Calculated minimum optical phonon frequency, maximum zone-centre phonon frequency without LO shift and mean nearest-neighbour distance in crystals of space group R-3m

Here 13 crystals of space group R-3m are listed with minimum optical phonon frequency, maximum zone-centre phonon frequency without LO shift and mean nearest-neighbour distance. These values were calculated in GPAW with PBEsol.

| crystal | min. optical phonon at Γ (cm⁻¹) | max. phonon at Γ, no LO shift (cm⁻¹) | mean nearest-neighbour distance (Å) |
|---|---|---|---|
| B | 488.7 | 1185.29 | 1.7198 |
| LiScS2 | 199.4 | 366.36 | 2.5740 |
| NaCrS2 | 142.2 | 321.83 | 2.5061 |
| GeC | 129.7 | 959.86 | 1.7788 |
| FePd | 120.7 | 250.52 | 2.6465 |
| Bi | 66.3 | 97.77 | 3.0774 |
| CsYSe2 | 58.4 | 203.64 | 3.0324 |
| Pb2SeS | 53.2 | 188.22 | 2.9778 |
| KNaI2 | 51.8 | 150.54 | 3.2962 |
| NaTlF2 | 51.2 | 290.66 | 2.4564 |
| YTlS2 | 49.9 | 266.22 | 2.8359 |
| ScTlSe2 | 48.7 | 265.15 | 2.8300 |
| TlBiS2 | 43.8 | 235.60 | 2.9020 |

The table shows a tendency. As the maximum zone-centre phonon frequency without LO shift grows, the mean nearest-neighbour distance mostly falls. The tendency fails for LiScS2 and NaTlF2. The maximum zone-centre phonon frequency without LO shift is 366.36 cm⁻¹ for LiScS2 and 290.66 cm⁻¹ for NaTlF2. The mean nearest-neighbour distance is 2.5740 Å for LiScS2 and 2.4564 Å for NaTlF2, so that of LiScS2 is larger. The mean nearest-neighbour distance ranges from 1.7198 Å for B to 3.2962 Å for KNaI2.